For this report I calculated the density of states near the Fermi level and work function of 18 films with (111) faces with PBE, using GPAW 26.7.0, and the results are collected in the table.

\begin{tabular}{lrrrr}
\hline
crystal & crystal structure & film & DOS within 0.2 eV of the Fermi level (states/eV per atom) & work function (eV) \\
\hline
CoSi2(111) & – & 9 Å, Si at the surface & 0.64 & 5.142 \\
Co(111) & fcc & 10.2 Å & 1.12 & 5.022 \\
Ti2Ni(111) & – & 10 Å, Ti at the surface & 1.79 & 2.945 \\
Zr3Al(111) & Cu3Au type & 7.6 Å & 1.81 & 4.008 \\
Fe(111) & bcc & 8.2 Å & 1.15 & 3.857 \\
Be2B(111) & antifluorite & 15.8 Å & 0.32 & 4.108 \\
NiSi2(111) & – & 13 Å, Si at the surface & 0.33 & 4.545 \\
Li3In2Ag3(111) & – & 10 Å, Li at the surface & 0.59 & 3.630 \\
Ru(111) & fcc & 19.8 Å & 1.25 & 4.917 \\
TaCo3(111) & Cu3Au type & 10.5 Å & 1.44 & 4.902 \\
CoRu(111) & – & 8 Å, Ru at the surface & 1.67 & 5.197 \\
Ag(111) & fcc & 19.2 Å & 0.28 & 4.392 \\
Ta(111) & bcc & 10.5 Å & 1.16 & 3.818 \\
AuBi2(111) & – & 8 Å, Bi at the surface & 0.45 & 4.005 \\
Zr(111) & fcc & 10.3 Å & 1.71 & 4.226 \\
Pt(111) & fcc & 11.5 Å & 2.09 & 5.669 \\
Ti2Nb(111) & – & 14 Å, Nb at the surface & 1.68 & 4.751 \\
Cu(111) & – & 10 Å, Cu at the surface & 0.32 & 4.806 \\
\hline
\end{tabular}

I could not find any clear relation between the density of states near the Fermi level and the work function in this table. At the top of the range for work function is Pt(111) with 5.669 eV, and at the bottom is Ti2Ni(111) with 2.945 eV.